Table of volume per atom and minimum direct gap for crystals that contain titanium

Below are the volume per atom and minimum direct gap of 15 crystals that contain titanium. The calculations used PBEsol as implemented in GPAW. The column for mean atomic mass comes from the formula, not from the calculations.

| crystal | structure | volume per atom (Å³) | minimum direct gap (eV) | mean atomic mass (u) |
|---|---|---|---|---|
| TiPbSO2 | P4mm | 16.40 | 1.37 | 63.8 |
| Zr3TiSe8 | I-42m | 23.03 | 0.30 | 79.4 |
| ZrTiS4 | P-4m2 | 18.80 | 0.28 | 44.6 |
| SrTiO3 | I4/mcm | 11.83 | 1.97 | 36.7 |
| TiO2 | C2 | 24.72 | 3.68 | 26.6 |
| TiSnO3 | R-3 | 15.22 | 1.39 | 42.9 |
| MgTiAs2S6 | R3 | 20.45 | 1.06 | 41.4 |
| TiO2 | Fd-3m | 24.26 | 3.31 | 26.6 |
| TiSnO4 | I-4m2 | 12.66 | 2.73 | 38.4 |
| ZrTi3O8 | I-42m | 10.10 | 2.56 | 30.2 |
| TiSnPb2O6 | Amm2 | 13.07 | 2.18 | 67.7 |
| KLaTiSnO6 | F-43m | 12.48 | 3.01 | 44.1 |
| TiCdSb2S6 | R3 | 22.13 | 0.89 | 59.6 |
| BaSrHfTiO6 | Pmm2 | 13.33 | 2.57 | 54.7 |
| Sc2TiSiO7 | Cm | 12.24 | 4.17 | 25.3 |

Compared pair by pair, the crystal whose minimum direct gap is larger usually has the lower mean atomic mass. TiSnPb2O6 and ZrTiS4 run counter to this tendency. The minimum direct gap of TiSnPb2O6 (2.18 eV) exceeds that of ZrTiS4 (0.28 eV), whereas the mean atomic mass of TiSnPb2O6 (67.7 u) is higher than that of ZrTiS4 (44.6 u). The mean minimum direct gap is 2.63 eV among the 11 crystals that contain oxygen and 0.63 eV among the rest.